Below are 6 crystals of the Cu3Au type that contain cadmium. For each one the table gives the transverse speed of sound, Young's modulus and mean nearest-neighbour distance, as calculated with r2SCAN in VASP 6.6.1.

```
crystal,transverse speed of sound (km/s),Young's modulus (GPa),mean nearest-neighbour distance (Å)
CdPt3,1.79,158,2.8360
Cd3Mo,2.39,142,2.9810
TaCd3,2.19,138,3.0149
NbCd3,2.40,135,3.0260
Cd3Ni,1.76,79,2.9207
CaCd3,1.62,44,3.2629
```

At the top end of the mean nearest-neighbour distance range sits CaCd3 with 3.2629 Å, and at the bottom end sits CdPt3 with 2.8360 Å. Crystals with a higher Young's modulus tend to have a smaller mean nearest-neighbour distance, though there are exceptions. Counterexample: TaCd3, Young's modulus 138 GPa, mean nearest-neighbour distance 3.0149 Å, against Cd3Ni, Young's modulus 79 GPa, mean nearest-neighbour distance 2.9207 Å. The Young's modulus is higher for TaCd3, the mean nearest-neighbour distance larger.